Below are densities of states at the Fermi level of 17 crystals that contain selenium. None of the values is measured. They were computed in CP2K with PBE. Structure relaxation used a different method: PBE+D3(BJ). The formula determines the mean atomic mass. No calculation was involved.

```
crystal	structure	DOS at the Fermi level (states/eV per atom)	mean atomic mass (u)
TaMoSe2S2	P-6m2	0.46	83.2
GeSnSe4	P-3m1	0.16	84.5
TiSeS	C2/m	0.21	53.0
Re2SeS3	P3m1	0.86	91.3
VW2Se2S4	Cm	0.43	78.3
Ta2PdSe6	C2/m	0.18	104.7
PtSe2	CdI2 type	0.26	117.7
TiSeS	P-3m1	0.28	53.0
NbMoSe2S2	P-6m2	0.50	68.5
NbW2Se2S4	Cm	0.36	83.0
ReSeS	P-3m1	0.62	99.1
NbPtSe2S2	P2/m	0.73	85.0
ReMoSe2S2	P-6m2	0.34	84.0
ReSeS	R3m	0.70	99.1
NbSeS	R3m	0.92	68.0
TiSnSe4	P-3m1	0.18	80.4
VSeS	P-3m1	0.22	54.0
```

In this set, the mean atomic mass does not follow the density of states at the Fermi level in any clear way. At the top of the density of states at the Fermi level range is NbSeS, with 0.92 states/eV per atom. At the bottom is GeSnSe4, with 0.16 states/eV per atom. A mean density of states at the Fermi level of 0.51 states/eV per atom holds for the 13 crystals that contain sulfur. The remaining ones average 0.20 states/eV per atom. Not all of these crystals are known to be makeable. The calculations do not settle this. Some exist only on paper.